The table below lists the lattice parameter b, formation energy, density and volume per atom of 8 crystals of space group P2/m that contain selenium, calculated with r2SCAN+rVV10 in VASP 6.6.1.

| crystal | b (Å) | formation energy (eV/atom) | density (g/cm³) | volume per atom (Å³) |
|---|---|---|---|---|
| PtWSe4 | 3.551 | −0.26 | 8.78 | 21.91 |
| PtMoSe4 | 3.550 | −0.33 | 7.82 | 21.48 |
| PtSnSe4 | 3.785 | −0.46 | 7.31 | 23.83 |
| PdMoSe4 | 3.513 | −0.31 | 6.78 | 21.15 |
| PtSnSe2S2 | 3.703 | −0.53 | 6.53 | 22.69 |
| MoSnSe4 | 3.594 | −0.38 | 6.17 | 23.78 |
| ZrVSe4 | 3.614 | −1.16 | 5.52 | 22.97 |
| Sb4Se3S3 | 3.962 | −0.28 | 5.28 | 25.79 |

As a rule, the larger the volume per atom, the larger the lattice parameter b, though not without exceptions. An exception is MoSnSe4: its volume per atom is larger than that of PtSnSe2S2 (23.78 Å³ against 22.69 Å³), yet its lattice parameter b is smaller (3.594 Å against 3.703 Å). Mean lattice parameter b: 3.552 Å for the 3 crystals that contain molybdenum, 3.723 Å for all others.